## Volume per atom and Young's modulus of crystals of space group Pm

Calculations with PET-MAD-S 1.6 in UPET provide the volume per atom and Young's modulus of the 9 crystals of space group Pm shown in the table below.

| crystal | volume per atom (Å³) | Young's modulus (GPa) |
|---|---|---|
| TaVSe5 | 28.07 | 37 |
| GaAuAsP | 21.85 | 54 |
| Ca12As3PN4 | 21.18 | 105 |
| B5Sb3As8 | 20.91 | 45 |
| Zr4Al2SbP | 19.60 | 167 |
| Al5GaIn2As5N3 | 18.44 | 122 |
| Hf3Pt4Si | 17.74 | 108 |
| Al4PN3 | 12.50 | 225 |
| Hf2TiCN2 | 11.26 | 393 |

- At the extremes of the table are TaVSe5, whose volume per atom of 28.07 Å³ is the largest volume per atom listed, and Hf2TiCN2, whose volume per atom of 11.26 Å³ is the smallest volume per atom.
- The volume per atom and the Young's modulus move in opposite directions in most cases, though not in every pair of crystals.
- Zr4Al2SbP departs from this tendency. Its volume per atom is larger than that of Hf3Pt4Si (19.60 Å³ against 17.74 Å³), yet its Young's modulus is higher (167 GPa against 108 GPa).
- Separating out the 4 crystals that contain nitrogen gives a mean volume per atom of 15.85 Å³ for this group and 21.63 Å³ for the others.